For 9 crystals of space group P3m1, the table gives the densities of states near the Fermi level as calculated with PBEsol. The calculations were run in SIESTA. The relaxation of the structures was done separately, with r2SCAN, before these calculations. The mean atomic mass column does not come from the calculations but from the chemical formula.

\begin{tabular}{lrr}
\hline
crystal & DOS within 0.2 eV of the Fermi level (states/eV per atom) & mean atomic mass (u) \\
\hline
ZrTa2MoC2 & 0.57 & 95.52 \\
HfWMo2N4 & 0.36 & 76.28 \\
Ni3Pt2Si3Ge2 & 0.46 & 79.58 \\
TiTaNbN3 & 0.44 & 60.62 \\
In2Cu3Ag & 0.32 & 88.02 \\
Ga2Cu3Ag & 0.29 & 72.99 \\
Ti2Ta2CN & 0.67 & 80.61 \\
Al2Cu3Ag & 0.30 & 58.75 \\
AlIn3PN3 & 0.08 & 55.55 \\
\hline
\end{tabular}

As a rule, a higher density of states near the Fermi level goes with a higher mean atomic mass in this table, with some exceptions. This does not hold for Ni3Pt2Si3Ge2 and In2Cu3Ag. Although Ni3Pt2Si3Ge2 has a higher density of states near the Fermi level, 0.46 states/eV per atom against 0.32 states/eV per atom, its mean atomic mass of 79.58 u is lower than the 88.02 u of In2Cu3Ag. For the 3 crystals that contain tantalum, the average density of states near the Fermi level is 0.56 states/eV per atom. For all the others it is 0.30 states/eV per atom.